# Results for crystals that contain cadmium: minimum direct gaps

For 9 crystals that contain cadmium I calculated the minimum direct gaps with WC, using Quantum ESPRESSO, and the following table sets out the results. The geometries used here come from an earlier relaxation with r2SCAN, which is a different method. The mean atomic mass is taken from the formula, so it is not a calculated result like the rest of the table.

| crystal | minimum direct gap (eV) | mean atomic mass (u) |
|---|---|---|
| Zn2Cd2SeS3 (R3m) | 0.35 | 66 |
| Cd5Te4Se (I-4m2) | 0.44 | 115 |
| ZnCd5Se3S3 (P3m1) | 0.52 | 80 |
| CdGeP2 (I-42d) | 0.69 | 62 |
| CdS (wurtzite) | 1.00 | 72 |
| CdPb2S3 (Immm) | 1.15 | 104 |
| MgCd2S3 (P6_3mc) | 1.46 | 58 |
| Mg4CdS5 (R3m) | 2.18 | 37 |
| Na2CdSiO4 (C222_1) | 2.52 | 31 |

As a rough rule, the higher the mean atomic mass, the smaller the minimum direct gap, with some exceptions. Compare CdPb2S3 and Zn2Cd2SeS3. The mean atomic mass is 104 u for CdPb2S3 and 66 u for Zn2Cd2SeS3, the minimum direct gap 1.15 eV and 0.35 eV. Here the crystal with the higher mean atomic mass has the larger minimum direct gap, contrary to the trend. The minimum direct gap ranges from 0.35 eV for Zn2Cd2SeS3 up to 2.52 eV for Na2CdSiO4. Calculations of this kind leave open whether each of these crystals can be made. A few exist only on paper.